Here you will find calculated values of the volume per atom and effective electron mass for 15 crystals of four elements. The calculations were done with r2SCAN in VASP. Unlike the other columns, the mean atomic mass was not calculated but taken from the formula of each crystal.

```
crystal     structure  volume per atom (Å³)  mean atomic mass (u)  electron mass (mₑ)
ZnInPTe           R3m                27.073                  84.7                0.09
CsSnI2Br         Imma                45.278                 117.1                0.09
YGa2InN4          I-4                13.908                  49.9                0.21
Ge2SnTe2Se       P3m1                28.176                  99.7                0.23
Mg4Te2SeS       P-42m                28.693                  57.9                0.27
Na2SrSiS4     P-42_1m                27.589                  36.2                0.37
Cs2KInI6        Fm-3m                48.809                 118.1                0.37
BaCaLi2H6       Fm-3m                11.194                  19.7                0.45
Na2CdSiO4      C222_1                14.120                  31.3                0.45
Si3GeN4O2          P1                12.313                  24.5                0.49
Sc3AlIn2N6         Cm                11.367                  39.6                0.52
Na2TaNbS6          R3                21.532                  51.2                0.55
La2YAlO6         P2_1                14.950                  49.0                0.58
ZrHfSn2S8        C222                25.610                  63.6                0.60
TaCu3SeS3         R3m                21.215                  68.3                1.18
```

The mean atomic mass and the volume per atom tend to go together in this table: a higher mean atomic mass usually comes with a larger volume per atom. TaCu3SeS3 and Na2SrSiS4 go against this tendency. The mean atomic mass of TaCu3SeS3 (68.3 u) is higher than that of Na2SrSiS4 (36.2 u), yet its volume per atom (21.215 Å³) is smaller than the volume per atom of Na2SrSiS4 (27.589 Å³). Among the crystals, 3 contain nitrogen. Their mean volume per atom is 12.529 Å³, compared with 26.187 Å³ for the others.